### Formation energy, mean nearest-neighbour distance and density in crystals of three elements

This table covers 11 crystals of three elements. For each, it gives the formation energy, mean nearest-neighbour distance and density. We calculated them with PET-OMat-S in UPET.

```
crystal	structure	formation energy (eV/atom)	mean nearest-neighbour distance (Å)	density (g/cm³)
TaSiGe	P3_212	-0.32	2.634	10.0
Ti3Sn2Sb2	C2/m	-0.22	2.805	6.4
Mg3CdSe4	P-43m	-1.09	2.609	3.8
Al3Sb2P	I-4m2	-0.25	2.562	3.7
Nb3Cr3Ga2	Pmm2	0.01	2.484	7.9
LaFe4P12	Im-3	-0.64	2.294	5.1
Si3Ge4Sn	P3m1	0.07	2.454	4.3
GdCoNi4	Cmmm	-0.24	2.483	9.1
Zr3HfN4	Imm2	-1.77	2.281	8.8
Sn2TeS	C2/m	-0.33	2.911	5.7
FeNi6Pt	Pmm2	-0.05	2.501	10.8
```

The lowest formation energy belongs to Zr3HfN4 (-1.77 eV/atom). The highest belongs to Si3Ge4Sn (0.07 eV/atom). There is no clear trend between the formation energy and the density among these crystals.